The table lists the maximum atomic spin moment and gap between filled and empty levels of 9 point defects in crystals that contain silicon. All values were calculated with vdW-DF2 in SIESTA. Relaxation of the structures was done first, with r2SCAN.

| crystal | crystal structure | defect | max. spin moment of an atom (μB) | gap between filled and empty levels (eV) |
|---|---|---|---|---|
| Si3N4 | P31c | C-doped, cell of 28 atoms | 0.734 | 1.2 |
| SiGe3Sn2N8 | R3m | Sn vacancy (4-fold site), cell of 27 atoms | 0.700 | 0.0 |
| Si | diamond | Co-doped, cell of 32 atoms | 0.601 | 0.0 |
| YScSiO5 | C2 | Y interstitial, cell of 33 atoms | 0.535 | 0.1 |
| Si2Ge3SnN8 | Pm | N interstitial, cell of 29 atoms | 0.521 | 0.9 |
| MgSiAs2 | I-42d | Ge-doped, cell of 32 atoms | 0.465 | 0.2 |
| CdSiN2 | Pna2_1 | C-doped, cell of 32 atoms | 0.416 | 0.2 |
| SiGe3O8 | C2 | 8.33% Bi | 0.261 | 0.5 |
| In2Si2O7 | C2/m | Zn-doped, cell of 33 atoms | 0.153 | 0.0 |

For C-doped Si3N4, the maximum atomic spin moment is 0.734 μB. No other crystal here reaches that. At the other end stands Zn-doped In2Si2O7, with 0.153 μB. The table shows no clear relation between the gap between filled and empty levels and the maximum atomic spin moment. The mean maximum atomic spin moment is 0.316 μB for the 3 crystals that contain oxygen. It is 0.573 μB for the remaining ones.